# Results: bulk modulus, elastic constant C33 and elastic constant C44 for crystals that contain silicon

The table below lists the bulk modulus, elastic constant C33 and elastic constant C44 of 13 crystals that contain silicon, which I calculated with GFN1-xTB in tblite.

```
crystal	structure	bulk modulus (GPa)	C33 (GPa)	C44 (GPa)
SiSn4	R-3m	58	85.32	10
ZrSi3Ge3C	P3m1	88	171.99	15
Si2GeSn3	I-4m2	66	78.70	26
Si4GeSn	P3m1	72	142.97	28
SiGe11	P3m1	70	131.40	28
Si2Ge7Sn	R3m	68	124.93	28
SiGe	P-3m1	78	153.69	30
Si3Sn	R-3m	82	132.16	33
Si5Sn	I-4m2	81	119.10	42
Co6NiPtSi8	R3	155	192.29	63
Si2SnC5	P3m1	211	476.60	75
Si5PbN8	R-3m	210	422.67	153
SiC5	P-3m1	361	894.41	235
```

I get the highest elastic constant C44 for SiC5, at 235 GPa, and the lowest elastic constant C44 for SiSn4, at 10 GPa. As a rule in this table, a higher elastic constant C44 goes together with a higher bulk modulus. One pair that does not fit is Si4GeSn (elastic constant C44 28 GPa, bulk modulus 72 GPa) and ZrSi3Ge3C (elastic constant C44 15 GPa, bulk modulus 88 GPa). The elastic constant C44 of Si4GeSn is higher, and still its bulk modulus is lower. Mean elastic constant C44: 108 GPa for the 3 crystals that contain carbon, 44 GPa for the others.